The change in volume per atom and substitution energy of 15 arsenic-doped crystals were calculated with PET-MAD-S 1.6. The program was UPET 0.3.1. The results are in the table.

| crystal | crystal structure | defect | change in volume (%) | substitution energy (eV) |
|---|---|---|---|---|
| TaSiC2 | P3m1 | As-doped, cell of 32 atoms | 2.2 | 2.2 |
| NiSi2 | fluorite | As-doped, cell of 24 atoms | 2.1 | 1.2 |
| SrPdP | P6_3/mmc | As-doped, cell of 24 atoms | 1.0 | 0.1 |
| Si3Ge6Sn | Cm | As-doped, cell of 30 atoms | 0.9 | 0.4 |
| W2MoSi6 | C2/m | As-doped, cell of 27 atoms | 0.9 | 1.0 |
| Al3Sb2P | Imm2 | As-doped, cell of 30 atoms | 0.8 | 0.1 |
| NaGe3P3 | Pmc2_1 | As-doped, cell of 28 atoms | 0.7 | 0.1 |
| SiGe7 | Amm2 | As-doped, cell of 32 atoms | 0.5 | 0.4 |
| SiGe6 | R-3m | As-doped, cell of 42 atoms | 0.4 | 0.5 |
| CoGe | P2_13 | As-doped, cell of 32 atoms | 0.3 | 0.4 |
| Si5Ge | C2/m | As-doped, cell of 36 atoms | −0.1 | 0.1 |
| Na2Ge2Se5 | Cmcm | As-doped, cell of 36 atoms | −0.2 | 2.2 |
| CuRh2Se4 | spinel | As-doped, cell of 28 atoms | −0.3 | 0.7 |
| AuSn | Cmcm | As-doped, −1.5% biaxial strain in the (11-20) plane, cell of 32 atoms | −0.6 | 0.6 |
| Mg2BeCd2Te5 | R3m | As-doped, cell of 30 atoms | −1.6 | 1.2 |

Compare the substitution energy with the change in volume per atom. No clear pattern appears. Of all the crystals, As-doped TaSiC2 has the largest change in volume per atom. It is 2.2 %. At the other end stands As-doped Mg2BeCd2Te5, with −1.6 %. Split the table in two. The 7 crystals that contain silicon have a mean change in volume per atom of 1.0 %. The rest have 0.0 %.